**A table of lattice parameter a and basal-plane product of resistivity and mean free path for crystals of space group I4/mmm that contain silicon**

The table gives calculated lattice parameter a and basal-plane product of resistivity and mean free path for 9 crystals of space group I4/mmm that contain silicon. The calculations were done in the unnamed code at the r2SCAN level.

```
crystal	a (Å)	basal-plane product of resistivity and mean free path (×10⁻¹⁶ Ω m²)
ZrCu2Si2	3.74	30.065
LaRu2Si2	4.23	25.553
LuCu2Si2	3.89	18.286
YSi2	4.09	17.144
YRu2Si2	4.17	16.373
YPd2Si2	4.13	15.050
YOs2Si2	4.17	14.150
LaNi2Si2	4.10	12.476
W2Si3	3.16	8.644
```

We looked for a link between the lattice parameter a and the basal-plane product of resistivity and mean free path, but in this table there is no clear one. Looking at the basal-plane product of resistivity and mean free path, the two ends are ZrCu2Si2 (30.065 ×10⁻¹⁶ Ω m²) and W2Si3 (8.644 ×10⁻¹⁶ Ω m²).